Table of minimum direct gaps for crystals that contain sulfur

This exercise uses calculated data for 9 crystals that contain sulfur. The table gives minimum direct gaps, obtained with mTASK in VASP. The crystal structures were relaxed beforehand with r2SCAN. One column is not a calculated result. The mean atomic mass follows from the formula of each crystal.

```
crystal            minimum direct gap (eV)  mean atomic mass (u)
TlAgS (Pnma)                          1.07                   115
In2TeS (Pmn2_1)                       2.19                    97
Cd3TeSeS (Imm2)                       2.04                    96
Zn5HgSe2S4 (P3m1)                     2.21                    68
LiTa2AgS6 (R3)                        1.48                    67
Zn5CdSe2S4 (P3m1)                     3.18                    60
Zn3BeS4 (P-43m)                       4.86                    42
MgZnS2 (R3m)                          4.50                    38
CaSO4 (Cmcm)                          9.50                    23
```

There is a general trend between the mean atomic mass and the minimum direct gap. It is not strict, but a higher mean atomic mass mostly means a smaller minimum direct gap. An exception to the trend: In2TeS has a higher mean atomic mass than LiTa2AgS6 (97 u against 67 u), but a larger minimum direct gap (2.19 eV against 1.48 eV). Of all the crystals, CaSO4 has the largest minimum direct gap, with 9.50 eV. At the other end stands TlAgS, with 1.07 eV.